The table below lists 6 crystals that contain gallium. For each crystal it gives the density, volume per atom and formation energy. All values were calculated with PBEsol in GPAW.

\begin{tabular}{lrrrr}
\hline
crystal & structure & density (g/cm³) & volume per atom (Å³) & formation energy (eV/atom) \\
\hline
ZnGa2Se4 & I-4 & 5.2 & 23.62 & -0.6207 \\
AlGaRu & Fdd2 & 7.9 & 13.82 & -0.5768 \\
V2Mn3Ga2Co & R3m & 8.2 & 11.73 & -0.2863 \\
GaAgAsBr & Cc & 5.3 & 25.90 & -0.2188 \\
V2Ga2CoRe3 & R3m & 13.3 & 13.42 & -0.0868 \\
Na6ZnGa2 & C2/m & 2.4 & 26.10 & 0.0136 \\
\hline
\end{tabular}

Let us start with the density. V2Ga2CoRe3 has the highest density in the table, at 13.3 g/cm³. Na6ZnGa2 has the lowest, at 2.4 g/cm³. A pattern appears when we sort by density. As the density becomes higher, the volume per atom mostly becomes smaller. Some crystals may break the pattern. Not every crystal follows this trend. Compare GaAgAsBr with ZnGa2Se4. GaAgAsBr has the higher density of the two, 5.3 g/cm³ against 5.2 g/cm³. Yet its volume per atom is larger, 25.90 Å³ against 23.62 Å³. The density of a crystal follows from a simple formula. It equals the mean atomic mass over the volume per atom. If the mass is in u and the volume in Å³, a factor of 1.6605 converts the result to g/cm³.